# Band gaps: crystals of space group R-3m that contain nitrogen

We calculated the band gaps of 9 crystals of space group R-3m that contain nitrogen with HSE06, using VASP 6.6.1. The table collects the results. The geometries come from an earlier relaxation with r2SCAN, not from the method used for the values. The mean atomic mass is read off the formula. It is not an output of the calculations.

| crystal | band gap (eV) | mean atomic mass (u) |
|---|---|---|
| Ba2N | 0.00 | 96.22 |
| Zr2Hf2C3N | 0.00 | 73.68 |
| SrZrN2 | 1.17 | 51.71 |
| Y2ScGaN4 | 1.58 | 43.56 |
| Sc2AlIn2N5 | 2.59 | 41.66 |
| CaZrN2 | 1.42 | 39.83 |
| ZnCN2 | 3.41 | 26.35 |
| Sc4Al3N7 | 1.58 | 25.63 |
| MgCN2 | 5.05 | 16.08 |

Crystals with a larger band gap mostly have a lower mean atomic mass. Compare Y2ScGaN4 and CaZrN2. The band gap of Y2ScGaN4 is larger, 1.58 eV against 1.42 eV, but its mean atomic mass is higher: 43.56 u against 39.83 u. Mean band gap: 0.86 eV for the 3 crystals that contain zirconium, 2.37 eV for all others.

Not all of these crystals are necessarily makeable, and the calculations do not show which are. Some exist only on paper.